## Mean nearest-neighbour distance, bulk modulus, Young's modulus and Poisson's ratio for crystals of two elements

The unnamed code was used with r2SCAN+rVV10 to calculate the mean nearest-neighbour distance, bulk modulus, Young's modulus and Poisson's ratio of the 7 crystals of two elements tabulated below.

| crystal | mean nearest-neighbour distance (Å) | bulk modulus (GPa) | Young's modulus (GPa) | Poisson's ratio |
|---|---|---|---|---|
| AlRh (CsCl type) | 2.573 | 219.38 | 280 | 0.287 |
| CaPd5 (P6/mmm) | 2.716 | 135.89 | 151 | 0.314 |
| Ge3Pb (P-4m2) | 2.549 | 55.26 | 80 | 0.260 |
| TaSe2 (CdI2 type) | 2.593 | 42.57 | 73 | 0.216 |
| MoTe2 (CdI2 type) | 2.734 | 38.23 | 58 | 0.246 |
| HfTe5 (Cmcm) | 2.879 | 25.08 | 31 | 0.292 |
| PbI2 (P3m1) | 3.236 | 14.14 | 18 | 0.292 |

In most cases, the entries with a higher bulk modulus are those with a smaller mean nearest-neighbour distance. The trend does not hold for AlRh and Ge3Pb. Although AlRh has the higher bulk modulus of the two (219.38 GPa versus 55.26 GPa), its mean nearest-neighbour distance of 2.573 Å is larger than that of Ge3Pb (2.549 Å). The values of mean nearest-neighbour distance span from 2.549 Å (Ge3Pb) up to 3.236 Å (PbI2).